Crystals that contain nickel and their bulk modulus and density

The following table gathers calculated bulk modulus and density for 6 crystals that contain nickel. The calculations were performed in VASP at the optB86b-vdW level. It should be borne in mind that the mean atomic mass follows from the formula rather than from the calculations.

| crystal | structure | bulk modulus (GPa) | density (g/cm³) | mean atomic mass (u) |
|---|---|---|---|---|
| Ni3Pt | Cu3Au type | 219.4 | 12.91 | 92.79 |
| NiSi2 | fluorite | 145.8 | 4.77 | 38.29 |
| NiCu2 | fluorite | 125.0 | 7.66 | 61.93 |
| Al2Ni | antifluorite | 115.2 | 4.13 | 37.55 |
| Ti2Ni | antifluorite | 125.8 | 5.26 | 51.48 |
| FeNi3 | Cu3Au type | 208.8 | 8.89 | 57.98 |

The bulk modulus is highest for Ni3Pt, with 219.4 GPa, and lowest for Al2Ni, with 115.2 GPa. A higher density tends to accompany a higher bulk modulus in this table. Compare NiCu2 with NiSi2: the density is higher for NiCu2 (7.66 g/cm³, against 4.77 g/cm³), whereas the bulk modulus is lower (125.0 GPa, against 145.8 GPa).